Calculated band gaps for crystals that contain silicon

The following table gives the band gaps of 11 crystals that contain silicon. The values are results of PBE+D3(BJ) calculations carried out in CP2K. The structures used here come from an earlier relaxation carried out with PBE. The mean atomic mass is not a calculated result. It follows directly from the chemical formula.

\begin{tabular}{lrr}
\hline
crystal & mean atomic mass (u) & band gap (eV) \\
\hline
SiO2 (I-4) & 20.03 & 5.6 \\
Si3GeC2 (I-4m2) & 30.15 & 0.0 \\
SiGeN2O (P2\_1) & 28.95 & 3.6 \\
SiGe7Sn2C10 (C2) & 44.70 & 1.5 \\
BaSi2 (P4\_332) & 64.50 & 0.0 \\
SrCa2MgSi2 (Pmn2\_1) & 41.38 & 0.0 \\
BaSi2 (P6/mmm) & 64.50 & 0.0 \\
Si2GeN4 (spinel) & 26.40 & 3.0 \\
BaSi2 (I4/mmm) & 64.50 & 0.0 \\
Si5GeN8 (Pm) & 23.22 & 3.9 \\
SiO2 (P3\_221) & 20.03 & 6.8 \\
\hline
\end{tabular}

The mean atomic mass and the band gap broadly run against each other: crystals whose mean atomic mass is higher mostly have a smaller band gap. A departure from this is found for SiGe7Sn2C10 and Si3GeC2. Although the mean atomic mass of SiGe7Sn2C10 is higher (44.70 u versus 30.15 u), its band gap is larger (1.5 eV versus 0.0 eV). For the 3 crystals that contain oxygen, the mean band gap comes to 5.3 eV. The remaining crystals average 1.1 eV. Band gaps obtained with PBE+D3(BJ) tend to be smaller than the measured gaps.